Table of band gap and formation energy for crystals that contain cadmium

This table contains 10 crystals that contain cadmium. Their band gap and formation energy were not taken from experiment but calculated with PBEsol in VASP. The mean atomic mass is not a calculated result but follows directly from the chemical formula.

| crystal | structure | band gap (eV) | mean atomic mass (u) | formation energy (eV/atom) |
|---|---|---|---|---|
| EuCd2SbP | P3m1 | 0.000 | 105.9 | -0.53 |
| ZnCdSn2O4 | Pmm2 | 1.194 | 59.9 | -1.15 |
| K2ZnCdAs2 | P-6m2 | 0.000 | 67.6 | -0.38 |
| CdSiO3 | R-3 | 2.402 | 37.7 | -2.11 |
| Sr3CdF8 | Pm-3m | 4.827 | 43.9 | -3.50 |
| Cd7Ag | Fm-3m | 0.000 | 111.8 | 0.01 |
| Cd3TeSeS | Pmm2 | 0.371 | 96.0 | -0.50 |
| Zn3CdSn2O8 | Pm | 0.678 | 48.1 | -1.50 |
| Cd10Te3Se5S2 | Pm | 0.233 | 98.3 | -0.49 |
| CdPb3Te3Se | Pmmm | 0.000 | 149.5 | -0.37 |

For most crystals in the table, a larger band gap is accompanied by a lower formation energy. One deviation is found for Cd10Te3Se5S2 and EuCd2SbP. The band gap is 0.233 eV for Cd10Te3Se5S2 and 0.000 eV for EuCd2SbP, while the formation energy is -0.49 eV/atom and -0.53 eV/atom, so the formation energy of Cd10Te3Se5S2 is higher despite its larger band gap.

Calculations like these leave open whether all of the crystals can be made, and some of them exist only on paper.